### Crystals that contain scandium: band gaps

Below are band gaps for 8 crystals that contain scandium. They come from calculations with LDA, carried out in VASP 6.6.1. Structural relaxation was done beforehand with PBE. The mean atomic masses were worked out from the formulas alone.

| crystal | band gap (eV) | mean atomic mass (u) |
|---|---|---|
| La2ScTiO6 (P4/mmm) | 0.00 | 47 |
| Sc2CoRuO6 (C2/m) | 0.00 | 35 |
| Sc5FeSb3 (P6_3/mcm) | 0.00 | 72 |
| Sc2Ni3Ru3C2 (P-4m2) | 0.00 | 59 |
| Sc8Al2GaInN12 (P-1) | 0.68 | 32 |
| ScInS3 (P6_3/mmc) | 0.77 | 51 |
| ScInS3 (Cm) | 0.95 | 51 |
| Sc2GaInN4 (I-4m2) | 1.52 | 41 |

Taking the 4 crystals that contain indium separately, their mean band gap comes to 0.98 eV, while the others average 0.00 eV. Mean atomic mass and band gap do not appear to be connected in any clear way here.